## Mean nearest-neighbour distance, minimum direct gap and electron affinity of films that contain selenium: calculated values

For each of 13 films that contain selenium, the mean nearest-neighbour distance, minimum direct gap and electron affinity were calculated with PBEsol using SIESTA and are given in the table below.

```
crystal          crystal structure                     film  mean nearest-neighbour distance (Å)  minimum direct gap (eV)  electron affinity (eV)
SnPbSe2(100)                P4/nmm                    8.7 Å                               2.8398                     0.92                   3.663
Cd2TeSe(100)                P4/nmm                    8.3 Å                               2.6530                     0.98                   3.849
InCuSeS(11-20)                P3m1                    4.0 Å                               2.3448                     1.17                   4.037
GaCuSe2(110)                 I-42d                    7.9 Å                               2.3912                     1.21                   4.065
Pb2SeS(11-20)                 R-3m                    8.5 Å                               2.7954                     1.22                   3.414
GaAgSe2(110)                 I-42d                    6.4 Å                               2.4412                     1.38                   4.299
Zn3Te2Se(10-10)                  –  11 Å, Se at the surface                               2.5271                     1.72                   3.826
ZnSe(110)              zinc blende                   12.2 Å                               2.4301                     1.92                   3.831
BaSe(001)                rock salt                   16.4 Å                               3.2361                     2.13                   1.790
Mg2GeSe3(11-20)              P-3m1                    3.9 Å                               2.5541                     2.23                   3.348
MgCdSe2(11-20)                P3m1                    6.5 Å                               2.5728                     2.31                   3.727
SiSe2O6(010)                P2_1/c                    6.5 Å                               1.8010                     2.34                   5.053
Si4SeO7(110)                     –  12 Å, Se at the surface                               1.6732                     2.63                   3.880
```

Sorting by electron affinity shows a tendency: a larger electron affinity is usually paired with a smaller mean nearest-neighbour distance. One exception is GaAgSe2(110) against Si4SeO7(110): GaAgSe2(110) has the larger electron affinity (4.299 eV against 3.880 eV), yet its mean nearest-neighbour distance is larger (2.4412 Å against 1.6732 Å).